The table covers 16 crystals that contain titanium. Their formation energy, mean nearest-neighbour distance and density were not measured but calculated, using PET-MAD-S 1.6 as implemented in UPET. The column of mean atomic mass was derived from the chemical formula alone and was not calculated.

```
crystal             formation energy (eV/atom)  mean atomic mass (u)  mean nearest-neighbour distance (Å)  density (g/cm³)
HfTi3N4 (P4/mmm)                        −1.959                 47.26                               2.1041              7.7
Hf2TiNbN4 (Imma)                        −1.732                 69.22                               2.2022             10.5
ZrTiNbN3 (P3m1)                         −1.680                 45.67                               2.1887              7.0
TiNb4N5 (I4/mmm)                        −1.346                 48.95                               2.1500              7.7
Ti2MoCN2 (Imm2)                         −1.235                 38.62                               2.1108              6.5
Ti4V3MoN4 (Pmm2)                        −1.176                 41.36                               1.9865              5.9
TiTa2C3 (I4/mmm)                        −0.880                 74.30                               2.1805             11.4
HfTiSi2 (Pmc2_1)                        −0.804                 70.63                               2.5154              7.4
HfTi3Si4 (Pmc2_1)                       −0.799                 54.30                               2.4875              5.9
TiSn3S8 (R-3m)                          −0.753                 55.04                               2.5096              4.0
Ti8Si5Ge3 (P2/m)                        −0.514                 46.33                               2.5988              5.1
Ti3AlB (Pm-3m)                          −0.413                 36.28                               2.3074              3.9
TiTaIr4 (F-43m)                         −0.358                166.28                               2.7119             17.3
TiTaNbAl5 (P4/mmm)                      −0.348                 57.08                               2.7886              5.8
TiSi (CsCl type)                        −0.340                 37.98                               2.6648              4.3
TiVGe4 (F222)                           −0.262                 64.89                               2.5855              7.2
```

The density ranged from 3.9 g/cm³ for Ti3AlB to 17.3 g/cm³ for TiTaIr4. In most pairs of crystals, the one with the higher mean atomic mass also had the higher density. An example that did not follow was TiSn3S8 against Ti2MoCN2. The mean atomic mass was 55.04 u for TiSn3S8 and 38.62 u for Ti2MoCN2, yet the density of TiSn3S8 (4.0 g/cm³) was lower than that of Ti2MoCN2 (6.5 g/cm³). TiSn3S8 is the less dense of the two although its atoms are heavier. The reason is that they take up more room, with a volume per atom of 22.868 Å³ against 9.876 Å³ for Ti2MoCN2. Of the crystals in the table, 3 contain tantalum. Their mean density was 11.5 g/cm³, against 6.4 g/cm³ for the others.